**Calculated density of states near the Fermi level and formation energy of crystals that contain rhodium**

Calculations with PBE in Quantum ESPRESSO 7.5 gave the density of states near the Fermi level and formation energy listed here for 15 crystals that contain rhodium.

| crystal | structure | DOS within 0.2 eV of the Fermi level (states/eV per atom) | formation energy (eV/atom) |
|---|---|---|---|
| Rh4Ru3 | C2/m | 1.107 | 0.0215 |
| Ni2Rh3 | C2/m | 1.760 | 0.0370 |
| CoRh | CsCl type | 1.406 | 0.1588 |
| RhTe | NiAs type | 0.679 | -0.2539 |
| TaCoRhIr | Pmmm | 0.617 | -0.4926 |
| PdRh3 | Cu3Au type | 1.971 | 0.0980 |
| Rh6SiGe | P4/mmm | 1.160 | -0.2729 |
| AuRhGe2 | Pmn2_1 | 0.309 | -0.2324 |
| NiCuRh | P3m1 | 1.130 | 0.0600 |
| BaAgRhAs2 | I-4m2 | 0.742 | -0.5167 |
| Sr2RhO4 | I4/mmm | 0.431 | -1.9540 |
| RhRu3 | Cmcm | 1.058 | 0.0072 |
| PtRhO4 | Cmmm | 0.700 | -0.6079 |
| Cr6RhRuN2 | P4/mmm | 1.312 | -0.2119 |
| Co2NiRh | R-3m | 1.285 | 0.0684 |

The highest density of states near the Fermi level in the table belongs to PdRh3, at 1.971 states/eV per atom, and the lowest to AuRhGe2, at 0.309 states/eV per atom. The density of states near the Fermi level and the formation energy tend to rise together: a higher density of states near the Fermi level usually goes with a higher formation energy. BaAgRhAs2 departs from this pattern relative to AuRhGe2. Its density of states near the Fermi level is higher, 0.742 states/eV per atom against 0.309 states/eV per atom, while its formation energy is lower, -0.5167 eV/atom against -0.2324 eV/atom. Rh6SiGe compared with RhRu3 gives a second exception. Its density of states near the Fermi level is higher (1.160 states/eV per atom against 1.058 states/eV per atom), and its formation energy is nevertheless lower (-0.2729 eV/atom against 0.0072 eV/atom). The mean density of states near the Fermi level is 1.392 states/eV per atom for the 3 crystals that contain nickel and 0.958 states/eV per atom for the others.